# Calculated mean nearest-neighbour distance, effective hole mass, band gap and density for crystals that contain germanium

I ran rVV10 calculations in VASP 6.6.1 for 16 crystals that contain germanium, and the table gives the resulting mean nearest-neighbour distance, effective hole mass, band gap and density.

```
crystal     structure  mean nearest-neighbour distance (Å)  hole mass (mₑ)  band gap (eV)  density (g/cm³)
GeBi3SbTe7       P3m1                                 3.11             0.1          0.311            6.868
Ge4Te3S            Pm                                 2.74             0.2          0.380            5.218
HfGeN2           R-3m                                 2.30             0.3          0.396            8.758
ScGe2SbTe5       P3m1                                 2.97             0.2          0.422            5.715
GeBi2Sb2S7       P3m1                                 2.77             0.4          0.457            5.274
GeBi2Te4         R-3m                                 3.10             0.1          0.492            6.965
Ge4SeS3           R3m                                 2.58             0.4          0.514            4.262
Sc4GeTe7        P-3m1                                 2.93             0.4          0.516            5.203
ScGe2SbSe5       P3m1                                 2.78             0.8          0.612            5.166
Cr2SiGeS6          R3                                 2.27             2.2          0.628            3.374
Sc2Ge2Se5       P-3m1                                 2.76             0.6          0.832            4.750
Ge2SeS         Pmn2_1                                 2.54             0.4          0.980            4.515
SiGe4SnN8         R3m                                 1.94             0.7          1.018            5.995
GeSnO2         Cmc2_1                                 2.01             1.1          1.477            5.453
BaMoGeO6         P312                                 2.03             3.0          1.551            4.938
SrMoGeO6         P312                                 2.00             2.4          1.763            4.722
```

Crystals with a larger band gap mostly had a larger effective hole mass as well. One exception was GeBi2Te4: its band gap was larger than that of HfGeN2 (0.492 eV against 0.396 eV), yet its effective hole mass was smaller (0.1 mₑ against 0.3 mₑ). I split the table into the 3 crystals that contain oxygen and the remainder. The mean effective hole mass was 2.2 mₑ for the first group and 0.5 mₑ for the second.